Using VASP 6.6.1 and PBEsol, we calculated the mean nearest-neighbour distance and density for 16 crystals of space group I4mm, and the table shows the results. One property here is not a result of the calculations at all: the mean atomic mass follows from the formula alone.

<table>
<tr><th>crystal</th><th>mean atomic mass (u)</th><th>mean nearest-neighbour distance (Å)</th><th>density (g/cm³)</th></tr>
<tr><td>In2Ag2Au</td><td>128</td><td>2.855</td><td>11.01</td></tr>
<tr><td>YZnAu</td><td>117</td><td>2.884</td><td>9.84</td></tr>
<tr><td>Ce2GaSb4As</td><td>114</td><td>3.112</td><td>8.00</td></tr>
<tr><td>Ta4Se3SN4</td><td>87</td><td>2.322</td><td>10.82</td></tr>
<tr><td>HfVNi4Pd2Ge4</td><td>81</td><td>2.412</td><td>9.75</td></tr>
<tr><td>Ca3NiReSe7</td><td>76</td><td>2.572</td><td>5.58</td></tr>
<tr><td>HfNb2Mo2N5</td><td>63</td><td>2.157</td><td>9.91</td></tr>
<tr><td>TiTaNbN3</td><td>61</td><td>2.123</td><td>9.93</td></tr>
<tr><td>HfCdCu2O4</td><td>60</td><td>2.056</td><td>8.42</td></tr>
<tr><td>BaCuSnO4</td><td>55</td><td>2.106</td><td>6.71</td></tr>
<tr><td>CoNiRuSi6</td><td>43</td><td>2.322</td><td>5.35</td></tr>
<tr><td>ZrAlMoN3</td><td>43</td><td>2.063</td><td>7.02</td></tr>
<tr><td>TiCoRuSi6</td><td>42</td><td>2.395</td><td>4.83</td></tr>
<tr><td>CaZrCuO4</td><td>37</td><td>2.029</td><td>5.36</td></tr>
<tr><td>LaMgAlO4</td><td>36</td><td>1.887</td><td>5.09</td></tr>
<tr><td>Y2Sc4AlN7</td><td>34</td><td>2.157</td><td>4.82</td></tr>
</table>

Of all the crystals here, Ce2GaSb4As has the largest mean nearest-neighbour distance (3.112 Å) and LaMgAlO4 the smallest (1.887 Å). There is a clear tendency here for a higher mean atomic mass to come with a larger mean nearest-neighbour distance. The trend does not hold for TiTaNbN3 and TiCoRuSi6. With 61 u against 42 u, TiTaNbN3 is the one whose mean atomic mass is higher, but its mean nearest-neighbour distance is smaller (2.123 Å against 2.395 Å). HfCdCu2O4 and Y2Sc4AlN7 break the pattern too: HfCdCu2O4 has the higher mean atomic mass (60 u against 34 u), yet its mean nearest-neighbour distance is smaller than that of Y2Sc4AlN7 (2.056 Å against 2.157 Å). These calculations say nothing about whether each crystal can be made in practice. Some of them exist only on paper.